The values in the table are the density, minimum optical phonon frequency and lattice parameter a of 11 crystals of space group Pmm2 that contain nitrogen, each calculated with PBE in the unnamed code.

| crystal | density (g/cm³) | min. optical phonon at Γ (cm⁻¹) | a (Å) |
|---|---|---|---|
| AlGaPN | 3.79 | 148.0 | 3.512 |
| Sc3InN4 | 4.56 | 82.4 | 3.744 |
| ScIn5N6 | 6.15 | 59.7 | 3.556 |
| AlIn5N6 | 6.30 | 66.3 | 3.479 |
| In5BN6 | 6.54 | -506.7 | 3.438 |
| GaIn5N6 | 6.58 | 65.0 | 3.503 |
| NbVN2 | 7.26 | 255.3 | 2.776 |
| Nb2CN | 7.82 | 182.1 | 2.868 |
| TaNb3N4 | 9.78 | 123.1 | 2.911 |
| TaVN2 | 10.95 | 236.2 | 2.789 |
| WMoN2 | 12.44 | 97.3 | 2.868 |

At one end of the range was NbVN2, with a minimum optical phonon frequency of 255.3 cm⁻¹. At the other was In5BN6, with -506.7 cm⁻¹. Broadly, the crystals with the larger lattice parameters a were those with the lower minimum optical phonon frequencies. Not every pair followed this tendency. Sc3InN4 had the larger lattice parameter a (3.744 Å against 3.438 Å for In5BN6), yet its minimum optical phonon frequency was higher: 82.4 cm⁻¹ against -506.7 cm⁻¹. Among the 5 crystals that contain indium, the minimum optical phonon frequency averaged -46.7 cm⁻¹, against 173.7 cm⁻¹ among the rest. In the table of phonon frequencies, a negative value stood for an imaginary frequency, which meant that the structure was not stable in this form.